### The density of states near the Fermi level and degree of spin polarisation near the Fermi level of crystals that contain tellurium

For 14 crystals that contain tellurium, the table gives the density of states near the Fermi level and degree of spin polarisation near the Fermi level as calculated with r2SCAN in VASP. The calculations start from structures relaxed earlier with PBEsol.

<table>
<tr><th>crystal</th><th>DOS within 0.2 eV of the Fermi level (states/eV per atom)</th><th>degree of spin polarisation (%)</th></tr>
<tr><td>SmSbTe (P4/nmm)</td><td>1.24</td><td>67.7</td></tr>
<tr><td>VCuTeO (P4/nmm)</td><td>0.35</td><td>64.0</td></tr>
<tr><td>MnPdTe2Se2 (P2/m)</td><td>0.48</td><td>9.8</td></tr>
<tr><td>Mn4PbTe4Se (R3m)</td><td>0.15</td><td>65.9</td></tr>
<tr><td>KVTeO (Pmm2)</td><td>0.27</td><td>68.4</td></tr>
<tr><td>Sm2TeO2 (I4/mmm)</td><td>1.18</td><td>90.8</td></tr>
<tr><td>GaIn2FeTe6 (P-6m2)</td><td>0.44</td><td>3.5</td></tr>
<tr><td>MnZnTe2 (R-3m)</td><td>0.43</td><td>14.5</td></tr>
<tr><td>Fe4Te3Se (P-6m2)</td><td>0.77</td><td>42.5</td></tr>
<tr><td>Mn2ZnTe3 (P-3m1)</td><td>0.44</td><td>13.8</td></tr>
<tr><td>CrCoTeSe (P3m1)</td><td>0.21</td><td>96.9</td></tr>
<tr><td>MnCr2Te4 (C2/m)</td><td>0.30</td><td>63.3</td></tr>
<tr><td>MnCr3Te4 (P2/m)</td><td>0.50</td><td>36.5</td></tr>
<tr><td>MnZnTe2 (P-3m1)</td><td>0.17</td><td>41.0</td></tr>
</table>

In this table, the density of states near the Fermi level and the degree of spin polarisation near the Fermi level show no clear connection. For the 3 crystals that contain oxygen, the degree of spin polarisation near the Fermi level averages 74.4 %. The remaining crystals average 41.4 %.